Listed below are the surface energy and mean nearest-neighbour distance of 8 films with (0001) faces. All values were obtained from EAM calculations in LAMMPS.

```
crystal       crystal structure    film  surface energy (J/m²)  mean nearest-neighbour distance (Å)
Al(0001)               P6_3/mmc   4.6 Å                    0.9                               2.8458
Fe3Ni2(0001)               R-3m   4.1 Å                    2.0                               2.3616
Zr(0001)                    hcp  12.8 Å                    1.5                               3.1497
Zr2Ta3(0001)               R-3m   9.8 Å                    1.9                               2.8216
Cu(0001)               P6_3/mmc  10.3 Å                    1.2                               2.5372
Pb(0001)                    hcp   8.7 Å                    0.3                               3.4403
Au(0001)               P6_3/mmc  16.7 Å                    0.8                               2.8363
Ru(0001)                    hcp   8.5 Å                    3.0                               2.6597
```

The surface energy ranges from 0.3 J/m² for Pb(0001) to 3.0 J/m² for Ru(0001). With some exceptions, the crystals with a larger mean nearest-neighbour distance are those with a lower surface energy. An exception is Zr(0001): its mean nearest-neighbour distance is larger than that of Au(0001) (3.1497 Å against 2.8363 Å), yet its surface energy is higher (1.5 J/m² against 0.8 J/m²). Zr2Ta3(0001) and Cu(0001) also depart from the trend. Zr2Ta3(0001) has the larger mean nearest-neighbour distance (2.8216 Å against 2.5372 Å) but the higher surface energy (1.9 J/m² against 1.2 J/m²). With mean nearest-neighbour distance values of 2.8216 Å and 2.8363 Å, Zr2Ta3(0001) and Au(0001) are nearly identical in this respect, yet their surface energy values, 1.9 J/m² and 0.8 J/m², differ clearly.